For 19 crystals that contain zirconium, we report the density and volume per atom as obtained from calculations with SevenNet-0, run in SevenNet 0.13.0. The mean atomic mass listed here follows from the formula and is therefore independent of the calculations.

```json
[
  {"crystal": "LiZr2AlO6", "structure": "P4/mmm", "density (g/cm³)": 3.82, "volume per atom (Å³)": 13.6, "mean atomic mass (u)": 31.24},
  {"crystal": "MgZrO3", "structure": "Cm", "density (g/cm³)": 4.35, "volume per atom (Å³)": 12.5, "mean atomic mass (u)": 32.71},
  {"crystal": "ZrTiSi4", "structure": "C2/m", "density (g/cm³)": 4.46, "volume per atom (Å³)": 15.6, "mean atomic mass (u)": 41.91},
  {"crystal": "ZrTiSi2", "structure": "Pmc2_1", "density (g/cm³)": 4.92, "volume per atom (Å³)": 16.5, "mean atomic mass (u)": 48.82},
  {"crystal": "Zr2Si3Ge", "structure": "C2", "density (g/cm³)": 5.52, "volume per atom (Å³)": 17.0, "mean atomic mass (u)": 56.56},
  {"crystal": "ZrS", "structure": "P4/nmm", "density (g/cm³)": 5.55, "volume per atom (Å³)": 18.4, "mean atomic mass (u)": 61.64},
  {"crystal": "YZrB4", "structure": "Immm", "density (g/cm³)": 5.58, "volume per atom (Å³)": 11.1, "mean atomic mass (u)": 37.23},
  {"crystal": "Zr2NbO6", "structure": "I4/mmm", "density (g/cm³)": 6.17, "volume per atom (Å³)": 11.1, "mean atomic mass (u)": 41.26},
  {"crystal": "ZrFe2PbO6", "structure": "R3", "density (g/cm³)": 6.72, "volume per atom (Å³)": 12.5, "mean atomic mass (u)": 50.61},
  {"crystal": "Zr2VN3", "structure": "Immm", "density (g/cm³)": 6.78, "volume per atom (Å³)": 11.2, "mean atomic mass (u)": 45.90},
  {"crystal": "Zr2CN", "structure": "R-3m", "density (g/cm³)": 6.79, "volume per atom (Å³)": 12.7, "mean atomic mass (u)": 52.12},
  {"crystal": "ZrNbP", "structure": "Pnma", "density (g/cm³)": 6.90, "volume per atom (Å³)": 17.3, "mean atomic mass (u)": 71.70},
  {"crystal": "Zr3HfO8", "structure": "Pmmm", "density (g/cm³)": 7.13, "volume per atom (Å³)": 11.3, "mean atomic mass (u)": 48.35},
  {"crystal": "Zr2HfNb2O10", "structure": "R-3m", "density (g/cm³)": 7.14, "volume per atom (Å³)": 11.0, "mean atomic mass (u)": 47.12},
  {"crystal": "ZrTe", "structure": "NiAs type", "density (g/cm³)": 7.49, "volume per atom (Å³)": 24.3, "mean atomic mass (u)": 109.41},
  {"crystal": "Zr2Fe3Ge", "structure": "P6_3/mmc", "density (g/cm³)": 7.81, "volume per atom (Å³)": 15.0, "mean atomic mass (u)": 70.44},
  {"crystal": "Zr2TaNb2N5", "structure": "Imm2", "density (g/cm³)": 8.89, "volume per atom (Å³)": 11.6, "mean atomic mass (u)": 61.92},
  {"crystal": "ZrPtSi", "structure": "P4/nmm", "density (g/cm³)": 9.01, "volume per atom (Å³)": 19.3, "mean atomic mass (u)": 104.80},
  {"crystal": "ZrHf5S2", "structure": "C2", "density (g/cm³)": 10.50, "volume per atom (Å³)": 20.7, "mean atomic mass (u)": 130.97}
]
```

In general, the volume per atom follows the mean atomic mass: where the mean atomic mass is higher, the volume per atom is usually larger too. An example that runs the other way is Zr2HfNb2O10, whose mean atomic mass of 47.12 u is higher than the 31.24 u of LiZr2AlO6, while its volume per atom, 11.0 Å³, is smaller than the 13.6 Å³ found for LiZr2AlO6. In addition, the data set shows Zr2TaNb2N5 with a higher mean atomic mass than ZrTiSi4 (61.92 u and 41.91 u, respectively), and Zr2TaNb2N5 still ends up with a smaller volume per atom, 11.6 Å³ as opposed to 15.6 Å³.